Listed below are the density and mean nearest-neighbour distance of 9 crystals that contain oxygen, as calculated using SevenNet-0+D3(BJ) and the SevenNet code.

```
crystal,structure,density (g/cm³),mean nearest-neighbour distance (Å)
Si3GeO8,P312,2.45,1.63
KLaHfTiO6,Pmm2,6.38,2.11
Cu2BiSbO4,P2_1/m,7.82,2.04
ScAsO4,I4_1/amd,4.33,1.78
ZnGaTlO4,R3m,7.62,2.02
ZrGeO4,R-3m,6.19,2.05
SiO2,P3_121,2.63,1.62
Li2SiO3,Cmc2_1,2.55,1.72
GaInO3,Cm,6.29,1.97
```

- There is a tendency for the density to increase along with the mean nearest-neighbour distance: crystals with a larger mean nearest-neighbour distance mostly have a higher density.
- One departure from the trend involves KLaHfTiO6 and Cu2BiSbO4: KLaHfTiO6 has the larger mean nearest-neighbour distance of the two (2.11 Å versus 2.04 Å) but the lower density (6.38 g/cm³ versus 7.82 g/cm³).
- Of all entries, KLaHfTiO6 shows the largest mean nearest-neighbour distance, 2.11 Å, and SiO2 the smallest, 1.62 Å.